**Crystals of space group C2/m: Young's modulus, Debye temperature, volume per atom and longitudinal speed of sound**

For 19 crystals of space group C2/m, Young's modulus, Debye temperature, volume per atom and longitudinal speed of sound were calculated with PET-OMAD-S, using UPET.

```
crystal	Young's modulus (GPa)	elastic Debye temperature (K)	volume per atom (Å³)	longitudinal speed of sound (km/s)
GaInS3	64.1	283.3	21.45	4.6
GeSn4PbSe6	66.6	222.4	25.85	3.7
ZrHfTi2S8	71.5	316.6	20.40	4.4
In2PdPt	75.2	189.9	17.77	3.6
Ge3SnS4	77.3	305.6	20.20	4.6
Hf4InAg	80.6	187.4	20.80	3.4
Li2HF	116.5	886.1	8.02	8.3
Ge7C	117.7	358.8	19.70	5.1
Ti2W3	164.3	280.5	15.62	4.5
TaSb2	177.7	306.8	22.15	4.4
YInN2	236.2	503.8	13.49	6.4
YSc2Ga3N6	277.0	649.1	11.18	7.4
Zr2HfN3	353.7	558.2	11.64	6.8
Zr3CN2	358.5	645.0	12.10	7.7
TaNb5C2N4	362.3	582.5	10.72	7.2
Hf3TiNb2N6	370.8	549.0	10.77	6.4
NbVC2	396.6	727.8	9.92	8.4
TaV2MoC4	404.7	648.7	9.69	7.4
Hf6CN5	408.5	504.1	11.51	5.9
```

A higher Debye temperature is mostly found in crystals whose longitudinal speed of sound is higher. Compare GaInS3 and ZrHfTi2S8: the longitudinal speed of sound is higher for GaInS3 (4.6 km/s, against 4.4 km/s), but the Debye temperature is lower (283.3 K, against 316.6 K). The highest longitudinal speed of sound belongs to NbVC2 (8.4 km/s), the lowest to Hf4InAg (3.4 km/s).